Here we look at 6 films that contain lithium. For each one, the electron affinity, band gap, ionisation energy and surface energy were calculated with PBE, using GPAW 26.7.0 with local orbitals.

| crystal | crystal structure | film | electron affinity (eV) | band gap (eV) | ionisation energy (eV) | surface energy (J/m²) |
|---|---|---|---|---|---|---|
| NaLiC2(100) | Imm2 | 4.1 Å | 0.8 | 3.81 | 4.636 | 0.31 |
| LiI(110) | rock salt | 8.5 Å | 2.0 | 3.80 | 5.790 | 0.21 |
| LiCuH2(110) | I-42d | 6.0 Å | 2.2 | 1.80 | 4.033 | 0.68 |
| LiBeP(100) | P4/nmm | 9.0 Å | 2.7 | 1.62 | 4.336 | 0.82 |
| Li3AgBrCl3(100) | I4mm | 7.8 Å | 3.0 | 2.71 | 5.710 | 0.20 |
| LiGaS2(11-20) | R3m | 3.6 Å | 3.1 | 3.33 | 6.387 | 0.12 |

Of the crystals in the table, LiBeP(100) has the highest surface energy, at 0.82 J/m², and LiGaS2(11-20) has the lowest, at 0.12 J/m². As a rule, crystals with a higher surface energy have a lower ionisation energy, though there are exceptions. Compare LiI(110) with Li3AgBrCl3(100). Although LiI(110) has the higher surface energy of the two (0.21 J/m² and 0.20 J/m²), its ionisation energy of 5.790 eV is higher than the 5.710 eV of Li3AgBrCl3(100).